# Lattice parameter a and effective hole mass of crystals of space group P2/m that contain sulfur

Below are 6 crystals of space group P2/m that contain sulfur. The columns give their lattice parameter a and effective hole mass. These values come from r2SCAN+rVV10 calculations in the unnamed plane-wave code.

| crystal | a (Å) | hole mass (mₑ) |
|---|---|---|
| PtSnS4 | 5.5869 | 0.883 |
| HfPdS4 | 5.7281 | 0.584 |
| ZrPdS4 | 5.7197 | 0.566 |
| Sb4Se3S3 | 6.8291 | 0.440 |
| Al2Si2TeS | 6.6234 | 0.428 |
| As4Te4SeS | 6.8032 | 0.292 |

Crystals with a larger lattice parameter a mostly have a smaller effective hole mass. This is a tendency, not a strict rule. Compare HfPdS4 with ZrPdS4. The lattice parameter a is larger for HfPdS4, at 5.7281 Å against 5.7197 Å. The effective hole mass of HfPdS4, 0.584 mₑ, is nevertheless larger than that of ZrPdS4, 0.566 mₑ. The largest lattice parameter a belongs to Sb4Se3S3, with 6.8291 Å. The smallest belongs to PtSnS4, with 5.5869 Å.